# The lattice parameter a, longitudinal speed of sound and density of crystals of space group Cmmm that contain nitrogen

Below are 16 crystals of space group Cmmm that contain nitrogen. For each, the lattice parameter a, longitudinal speed of sound and density were calculated. The calculations used PBEsol in the unnamed plane-wave code.

\begin{tabular}{lrrr}
\hline
crystal & a (Å) & longitudinal speed of sound (km/s) & density (g/cm³) \\
\hline
Ti3NbN4 & 6.03 & 9.5 & 6.3 \\
Ti2NbVN4 & 5.95 & 9.3 & 6.5 \\
YSc4GaN6 & 4.53 & 8.7 & 5.1 \\
Ti2NbMoN4 & 6.02 & 8.6 & 7.2 \\
Y2Sc4AlGaN8 & 6.49 & 8.5 & 5.1 \\
Ti2TaNbN4 & 6.08 & 8.0 & 8.9 \\
Y3TiN4 & 6.65 & 8.0 & 6.0 \\
Zr3HfN4 & 6.42 & 7.4 & 9.0 \\
Y3HfN4 & 6.74 & 7.1 & 7.8 \\
ZrHf2NbN4 & 6.34 & 6.8 & 11.0 \\
ZrHfTi2N2 & 6.95 & 6.7 & 7.9 \\
Hf3TiN4 & 6.26 & 6.5 & 12.1 \\
Hf3NbN4 & 6.33 & 6.4 & 12.7 \\
Hf3MoN4 & 6.26 & 6.4 & 12.9 \\
ZrHf3N4 & 6.39 & 6.4 & 12.3 \\
HfTi2N & 4.56 & 5.9 & 8.3 \\
\hline
\end{tabular}

For Ti3NbN4, the longitudinal speed of sound is 9.5 km/s. No other crystal here reaches that. At the other end stands HfTi2N, with 5.9 km/s. Where the longitudinal speed of sound is higher, the density is mostly lower. Check Hf3TiN4 and HfTi2N for yourself. Hf3TiN4 has the higher longitudinal speed of sound (6.5 km/s, against 5.9 km/s for HfTi2N), yet its density (12.1 g/cm³) is higher than that of HfTi2N (8.3 g/cm³). The tendency fails for Ti2NbVN4 and Y2Sc4AlGaN8 too. With 9.3 km/s against 8.5 km/s, Ti2NbVN4 has the higher longitudinal speed of sound. Its density, 6.5 g/cm³, is higher than the 5.1 g/cm³ found for Y2Sc4AlGaN8.